All of the numbers in the following table come from calculations with PBEsol, run in GPAW. They give the minimum direct gap, electron affinity and ionisation energy of 14 films that contain tellurium. The geometry of each crystal was taken from a previous relaxation, which used r2SCAN as its method.

| crystal | crystal structure | film | minimum direct gap (eV) | electron affinity (eV) | ionisation energy (eV) |
|---|---|---|---|---|---|
| TiRuTe(110) | half-Heusler | 8.6 Å | 0.3 | 3.834 | 4.13 |
| MgPb2Te2Se(110) | I4mm | 6.3 Å | 1.4 | 4.039 | 4.70 |
| Zn2BeTeS2(010) | Imm2 | 3.9 Å | 2.1 | 2.567 | 4.71 |
| GeSnTeSe(11-20) | R3m | 8.4 Å | 1.0 | 3.921 | 4.72 |
| Pb4TeSe2S(001) | C2/m | 21.3 Å | 0.7 | 4.280 | 4.91 |
| ZnHg2Te3(010) | Imm2 | 13.8 Å | 0.6 | 4.381 | 4.99 |
| Mg5Te3Se2(100) | C2/m | 13.7 Å | 1.2 | 4.143 | 5.29 |
| ZnHgTeSe(11-20) | P3m1 | 10.8 Å | 0.8 | 4.477 | 5.32 |
| MgCdHgTe3(010) | Imm2 | 4.6 Å | 1.8 | 3.599 | 5.39 |
| Cd3TeSeS(100) | Imm2 | 6.5 Å | 1.3 | 4.135 | 5.40 |
| BeCd4Te3Se2(010) | Cm | 8.6 Å | 1.6 | 3.933 | 5.55 |
| Cd4TeSeS2(010) | Cm | 10.7 Å | 1.4 | 4.311 | 5.67 |
| Cd2TeSe(11-20) | P3m1 | 4.4 Å | 2.4 | 3.331 | 5.71 |
| MgCd2Te2Se(010) | Cm | 4.5 Å | 2.4 | 3.313 | 5.76 |

If we sort the table by electron affinity, ZnHgTeSe(11-20) comes out on top with 4.477 eV, and Zn2BeTeS2(010) sits at the bottom with 2.567 eV. In most cases, the crystal with the larger electron affinity of a pair is also the one whose minimum direct gap is smaller, so one property tends to fall as the other rises. The comparison of Cd4TeSeS2(010) with TiRuTe(110) goes against the trend. Although Cd4TeSeS2(010) has the larger electron affinity of the two, 4.311 eV rather than 3.834 eV, its minimum direct gap is larger: 1.4 eV against 0.3 eV.